For this exercise we take 12 crystals of space group P2_1/c and tabulate their shear modulus and bulk modulus. Every value was calculated with PBEsol, using VASP 6.6.1.

```
crystal    shear modulus (GPa)  bulk modulus (GPa)
RbInBr4                      7                  16
NaSb                         9                  22
ZnCdSe4                     24                  64
BaSnO2                      26                  55
PdPtTe4                     28                  98
MgAs2P2                     30                  53
AuP2                        36                  62
IrCS4                       39                  60
BaLa2ZrO6                   43                  93
ZrSnO4                      97                 227
FeAsS                      130                 165
RuOsP4                     156                 220
```

The bulk modulus and the shear modulus broadly rise together: the crystals with a higher bulk modulus are, for the most part, those with a higher shear modulus. Compare ZnCdSe4 with MgAs2P2: ZnCdSe4 has the higher bulk modulus, 64 GPa as against 53 GPa, and yet its shear modulus (24 GPa) is lower than that of MgAs2P2 (30 GPa). The shear modulus is highest for RuOsP4 (156 GPa) and lowest for RbInBr4 (7 GPa).